**Films with (10-10) faces: ionisation energy, minimum direct gap and electron affinity**

Calculations with HSE06@PBE in GPAW provide the ionisation energy, minimum direct gap and electron affinity of 15 films with (10-10) faces, which are given in the table below. The crystal structures had been relaxed with r2SCAN before these calculations.

\begin{tabular}{lrrrrr}
\hline
crystal & crystal structure & film & ionisation energy (eV) & minimum direct gap (eV) & electron affinity (eV) \\
\hline
MgO(10-10) & wurtzite & 14.3 Å & 6.73 & 4.7 & 2.2 \\
BP(10-10) & wurtzite & 16.5 Å & 5.29 & 2.2 & 4.1 \\
MgS(10-10) & P6\_3mc & 3.5 Å & 5.44 & 2.1 & 3.3 \\
KAlMo2O8(10-10) & P-3m1 & 4.9 Å & 7.48 & 2.1 & 5.5 \\
SiC(10-10) & wurtzite & 5.4 Å, H-capped & 5.68 & 4.6 & 1.2 \\
GaP(10-10) & wurtzite & 13.3 Å & 5.63 & 2.2 & 3.6 \\
BeS(10-10) & wurtzite & 8.9 Å & 7.05 & 5.3 & 2.4 \\
InP(10-10) & wurtzite & 10.8 Å & 5.53 & 1.6 & 3.9 \\
ZnSe(10-10) & P6\_3mc & 10.3 Å & 6.24 & 2.4 & 3.8 \\
MgZn2Cd3O6(10-10) & P31m & 10.1 Å & 7.02 & 2.3 & 4.7 \\
AlGaInAs3(10-10) & P6\_3mc & 7.1 Å & 5.27 & 1.7 & 3.6 \\
AlP(10-10) & wurtzite & 6.7 Å & 6.23 & 3.0 & 3.6 \\
ZnO(10-10) & wurtzite & 8.4 Å & 7.24 & 2.7 & 4.6 \\
Ga2InP3(10-10) & P6\_3mc & 3.4 Å & 5.81 & 2.8 & 3.0 \\
AlN(10-10) & wurtzite & 13.5 Å & 6.56 & 4.1 & 2.5 \\
\hline
\end{tabular}

A tendency can be seen in the table: a larger electron affinity mostly comes with a smaller minimum direct gap. Not every pair follows this pattern. For ZnO(10-10) the electron affinity is 4.6 eV and for MgS(10-10) it is 3.3 eV, so ZnO(10-10) has the larger electron affinity, yet the minimum direct gap of ZnO(10-10), 2.7 eV, is larger than the 2.1 eV of MgS(10-10). The minimum direct gap is largest for BeS(10-10), at 5.3 eV, and smallest for InP(10-10), at 1.6 eV.